## Table of surface energy, band gap, electron affinity and mean nearest-neighbour distance for films that contain barium

We calculated the surface energy, band gap, electron affinity and mean nearest-neighbour distance of 8 films that contain barium with PBEsol in Quantum ESPRESSO 7.5. The table reports the results.

| crystal | crystal structure | film | surface energy (J/m²) | band gap (eV) | electron affinity (eV) | mean nearest-neighbour distance (Å) |
|---|---|---|---|---|---|---|
| BaTe(110) | rock salt | 12.3 Å | 0.569 | 1.14 | 2.71 | 3.4000 |
| BaCl2(111) | fluorite | 16.7 Å | 0.198 | 5.45 | 1.67 | 3.1206 |
| BaLa2HfO6(001) | P2_1/c | 13.1 Å | 1.107 | 2.78 | 1.15 | 2.1786 |
| Ba2LaTaO6(010) | C2/m | 12.1 Å | 1.079 | 2.52 | 2.45 | 2.1458 |
| BaSrTiO4(100) | I4mm | 3.9 Å | 0.747 | 2.89 | 1.19 | 2.0651 |
| BaHfAg2O4(010) | C2/m | 5.1 Å | 0.761 | 1.06 | 2.99 | 2.0640 |
| BaFe2S2O(100) | Pmmn | 3.8 Å | 0.503 | 0.15 | 4.08 | 2.0363 |
| BaSiN2(001) | Cmce | 11.3 Å | 1.459 | 2.08 | 1.25 | 1.9595 |

The electron affinity mostly falls as the band gap rises. One exception is BaCl2(111). Its band gap of 5.45 eV exceeds the 2.78 eV of BaLa2HfO6(001), but its electron affinity (1.67 eV) is larger than that of BaLa2HfO6(001) (1.15 eV). Of all crystals in the table, BaCl2(111) has the largest band gap, at 5.45 eV. The smallest band gap belongs to BaFe2S2O(100), at 0.15 eV.